Calculated values of the ionisation energy, mean nearest-neighbour distance and effective electron mass are reported for 7 single layers. All calculations were performed with VASP 6.6.1 at the LDA level.

\begin{tabular}{lrrr}
\hline
crystal & ionisation energy (eV) & mean nearest-neighbour distance (Å) & electron mass (mₑ) \\
\hline
SnSb2Te4 & 5.011 & 3.02 & 0.09 \\
Ga5In3Se8 & 5.962 & 2.47 & 0.15 \\
Bi2TeSe2 & 6.074 & 2.91 & 0.09 \\
Sc2SnTe4 & 5.138 & 2.90 & 0.81 \\
BN & 6.085 & 1.44 & 0.92 \\
MoO3 & 8.738 & 1.75 & 0.52 \\
MgSn2O3 & 5.145 & 2.04 & 0.86 \\
\hline
\end{tabular}

Although the mean nearest-neighbour distances of Bi2TeSe2 and Sc2SnTe4 are almost equal, at 2.91 Å and 2.90 Å, their effective electron masses differ markedly, at 0.09 mₑ and 0.81 mₑ. In most cases, the effective electron mass is smaller where the mean nearest-neighbour distance is larger. One counterexample is found in Sc2SnTe4, whose mean nearest-neighbour distance is larger than that of Ga5In3Se8 (2.90 Å against 2.47 Å) while its effective electron mass is larger (0.81 mₑ against 0.15 mₑ).